# Calculated surface energy, work function and density of states near the Fermi level for films that contain zirconium

For 13 films that contain zirconium, surface energy, work function and density of states near the Fermi level were calculated with r2SCAN using the unnamed plane-wave code and are tabulated below.

```
crystal          crystal structure    film  surface energy (J/m²)  work function (eV)  DOS within 0.2 eV of the Fermi level (states/eV per atom)
ZrHfC2(110)                 P4/mmm   7.0 Å                   1.82               3.731                                                       0.15
ZrTi2N2O(110)                 I4mm   6.6 Å                   1.32               2.186                                                       0.44
Zr3TiN2(010)                  Amm2   3.8 Å                   2.29               3.503                                                       0.86
Zr2AlC(11-20)             P6_3/mmc   4.9 Å                   2.14               3.429                                                       0.80
ZrTiVN3(11-20)                P3m1   6.1 Å                   2.50               2.970                                                       0.45
Zr2Al(101)                  I4/mcm   4.2 Å                   1.78               3.740                                                       1.25
ZrTiSi4(010)                  Amm2   7.2 Å                   2.02               4.412                                                       0.64
ZrTiN2(11-20)                 R-3m   4.7 Å                   2.90               2.920                                                       0.49
ZrN(001)                 rock salt  11.4 Å                   1.57               2.174                                                       0.34
Zr3HfN4(100)                  Imm2   7.9 Å                   2.61               3.887                                                       0.50
ZrHfTiN3(11-20)               P3m1   6.3 Å                   2.88               3.133                                                       0.49
ZrTaC2(010)                   C2/m   8.0 Å                   3.40               3.519                                                       0.33
ZrTa3C4(010)                P2_1/m   6.4 Å                   3.48               3.881                                                       0.42
```

Across the table, work function and surface energy vary without a clear relation. Although Zr3TiN2(010) and ZrTaC2(010) have almost equal work function (3.503 eV, 3.519 eV), the surface energy is 2.29 J/m² for Zr3TiN2(010) and 3.40 J/m² for ZrTaC2(010).